### Calculated minimum direct gaps for a set of crystals of four elements

The table lists the minimum direct gaps of 6 crystals of four elements, calculated at the DD-r2SCANH level with the unnamed code. Structural relaxation preceded the present calculations and was carried out with r2SCAN. The mean atomic mass requires no calculation and is obtained from the chemical formula.

```
crystal    structure  minimum direct gap (eV)  mean atomic mass (u)
Lu2ScAlO6       C2/m                      6.6                    52
K2TaNbO6       Fm-3m                      3.7                    45
K2TaNbO6          Cm                      4.5                    45
CaCdC2O6         R-3                      8.5                    27
CaZnC2O6         R-3                      9.4                    23
CaMgC2O6         R-3                     10.3                    18
```

Crystals with a larger minimum direct gap tend to have a lower mean atomic mass. A counterexample is given by Lu2ScAlO6 and K2TaNbO6 (Fm-3m). With a minimum direct gap of 6.6 eV, Lu2ScAlO6 exceeds K2TaNbO6 (Fm-3m) (3.7 eV) in this respect, but its mean atomic mass, 52 u, is higher than the 45 u found for K2TaNbO6 (Fm-3m). The 3 crystals that contain calcium have a mean minimum direct gap of 9.4 eV, compared with 4.9 eV for the remaining entries. The largest minimum direct gap in the table, 10.3 eV, belongs to CaMgC2O6, and the smallest, 3.7 eV, to K2TaNbO6 (Fm-3m).